## Calculated minimum direct gaps of crystals that contain oxygen

We calculated the minimum direct gaps of 17 crystals that contain oxygen. The method was TPSS, and the program was Quantum ESPRESSO. The results are in the table. The geometries came from an earlier relaxation with PBEsol. No calculation was needed for the mean atomic mass. The formula fixed it.

\begin{tabular}{lrrr}
\hline
crystal & structure & mean atomic mass (u) & minimum direct gap (eV) \\
\hline
BaCaTi2O6 & Amm2 & 36.9 & 3.0 \\
WO3 & P4/nmm & 58.0 & 0.7 \\
Ba3ZrTi2O9 & P4mm & 49.5 & 2.3 \\
LaYO3 & P3m1 & 55.2 & 4.6 \\
TaNbV2O10 & P4 & 38.3 & 2.0 \\
Sr2CaWO6 & Pmmn & 49.5 & 3.0 \\
YCoO3 & R-3c & 39.2 & 0.5 \\
BaTiO3 & P4mm & 46.6 & 2.4 \\
MgZnO2 & P3m1 & 30.4 & 1.9 \\
TiO2 & fluorite & 26.6 & 2.1 \\
SrTiO3 & P4mm & 36.7 & 2.5 \\
MgZn4CdO6 & P3m1 & 41.2 & 0.5 \\
BaAlPO3F2 & P-62c & 35.2 & 0.5 \\
La2Ti2O7 & Cmc2\_1 & 44.1 & 3.2 \\
Al2O3 & R3m & 20.4 & 4.4 \\
BaSr2Ti3O9 & Cmmm & 40.0 & 2.3 \\
WMoO6 & P4mm & 47.0 & 0.3 \\
\hline
\end{tabular}

We looked for a link between mean atomic mass and minimum direct gap. The table showed none that was clear.